Films that contain fluorine: electron affinity, band gap and ionisation energy

Collected here are 8 films that contain fluorine together with their electron affinity, band gap and ionisation energy, as calculated in VASP with LDA. The calculations use crystal structures that had already been relaxed with another method, PBE.

```
crystal	crystal structure	film	electron affinity (eV)	band gap (eV)	ionisation energy (eV)
Pb2PF(11-20)	R-3m	8.3 Å	3.970	0.32	4.29
K2SiBrF5(110)	–	12 Å, Br at the surface	2.887	1.41	4.30
KCaCO3F(11-20)	P-6m2	10.3 Å	2.126	3.89	6.02
BaClF(100)	P4/nmm	11.1 Å	1.458	4.90	6.36
SrF2(311)	fluorite	5.3 Å	1.636	4.86	6.50
AgHF2(10-10)	R-3m	8.9 Å	5.966	0.76	6.72
BaF2(111)	fluorite	7.2 Å	1.508	6.04	7.54
K2SiF6(110)	–	12 Å, F at the surface	1.980	6.64	8.62
```

On the whole, the band gap is larger where the ionisation energy is higher, although the rule is not strict. AgHF2(10-10) and KCaCO3F(11-20) provide a counterexample. The ionisation energy of AgHF2(10-10) is higher (6.72 eV against 6.02 eV), but the band gap of AgHF2(10-10) is smaller (0.76 eV against 3.89 eV).